For 15 crystals of two elements, the table gives the maximum zone-centre phonon frequency without LO shift, density and minimum optical phonon frequency obtained from SevenNet-0 calculations in SevenNet 0.13.0.

| crystal | structure | max. phonon at Γ, no LO shift (cm⁻¹) | density (g/cm³) | min. optical phonon at Γ (cm⁻¹) |
|---|---|---|---|---|
| Ag5Au4 | I4/mmm | 120.39 | 13.554 | 55 |
| W2Mo3 | I4/mmm | 186.68 | 13.534 | 63 |
| Nb2W | Fmmm | 202.86 | 11.550 | 76 |
| VAg3 | Cu3Au type | 215.54 | 9.018 | 115 |
| NbAs | I4_1md | 216.86 | 7.745 | 107 |
| CrRh3 | Cu3Au type | 218.08 | 10.835 | 117 |
| ZrCo2 | cubic Laves | 235.90 | 8.359 | 96 |
| Cu7Ir | P-6m2 | 247.95 | 9.781 | -61 |
| CoCu | P2/m | 249.58 | 8.935 | 76 |
| Co5Cu3 | Fmm2 | 252.85 | 8.863 | 103 |
| Al2Ru | I4/mmm | 343.22 | 6.093 | 153 |
| Al2Co | P-3m1 | 352.01 | 4.571 | 187 |
| Gd2O3 | P-3m1 | 452.57 | 8.323 | 94 |
| Mo4N3 | I4/mmm | 546.66 | 8.944 | -142 |
| Fe4B3 | C2/c | 751.87 | 7.025 | 78 |

Where the maximum zone-centre phonon frequency without LO shift is higher, the density is usually lower. Compare Mo4N3 and NbAs. Although the maximum zone-centre phonon frequency without LO shift of Mo4N3 is higher (546.66 cm⁻¹ against 216.86 cm⁻¹), its density (8.944 g/cm³) is higher than the 7.745 g/cm³ of NbAs. Among these crystals, Ag5Au4 has the highest density, at 13.554 g/cm³, while Al2Co has the lowest, at 4.571 g/cm³. In the table below, a negative frequency denotes an imaginary phonon frequency. Such a value means that the structure is not stable in this form.